### Crystals that contain nitrogen: elastic constant C13, maximum zone-centre phonon frequency without LO shift and volume per atom

The table below lists the elastic constant C13, maximum zone-centre phonon frequency without LO shift and volume per atom of 19 crystals that contain nitrogen. All values were calculated with GFN1-xTB using tblite 0.8.0.

\begin{tabular}{lrrr}
\hline
crystal & C13 (GPa) & max. phonon at Γ, no LO shift (cm⁻¹) & volume per atom (Å³) \\
\hline
B3PN2 (I-4m2) & 151.34 & 988.9 & 7.80 \\
ZrTi4N5 (R-3m) & 146.89 & 491.1 & 9.34 \\
HfTi3C3N (R3m) & 141.87 & 605.2 & 10.10 \\
ZrSi5N8 (R-3m) & 139.09 & 756.4 & 9.48 \\
HfTi3CN3 (P4mm) & 129.80 & 556.8 & 9.70 \\
GaB4N5 (R3m) & 123.48 & 1137.2 & 6.98 \\
V5CN4 (I4/m) & 115.51 & 526.1 & 8.37 \\
Si2PbN4 (I-42d) & 104.21 & 825.9 & 12.54 \\
Si4GePbN8 (R3m) & 96.79 & 711.2 & 9.99 \\
GaB4P2N3 (R3m) & 89.72 & 1032.9 & 9.67 \\
Ga2InSbN4 (P-42m) & 87.56 & 548.9 & 14.12 \\
B4P3N (R3m) & 83.47 & 932.9 & 10.49 \\
YGa6InN8 (P-42m) & 77.24 & 543.9 & 12.96 \\
Sc2Ga5InN8 (P-42m) & 72.85 & 578.2 & 11.93 \\
ScGa5N6 (R3) & 61.36 & 522.0 & 12.27 \\
Al4As2PN (P-42m) & 56.90 & 403.6 & 18.88 \\
In4As2PN (I-4) & 51.21 & 396.1 & 24.19 \\
Al5P4N (R3m) & 38.56 & 516.2 & 19.81 \\
Al2Ga6As7N (P3m1) & 32.83 & 557.6 & 21.98 \\
\hline
\end{tabular}

Among the crystals in the table, B3PN2 has the highest elastic constant C13 (151.34 GPa), and Al2Ga6As7N has the lowest elastic constant C13 (32.83 GPa). The elastic constant C13 and the volume per atom tend to move in opposite directions: where the elastic constant C13 is higher, the volume per atom is mostly smaller. We should not read too much into this tendency. For HfTi3C3N the elastic constant C13 is 141.87 GPa and for V5CN4 it is 115.51 GPa, so HfTi3C3N has the higher elastic constant C13. Its volume per atom, however, is larger, at 10.10 Å³ against 8.37 Å³. On average, the elastic constant C13 is 42.76 GPa for the 3 crystals that contain aluminium and 104.52 GPa for the rest.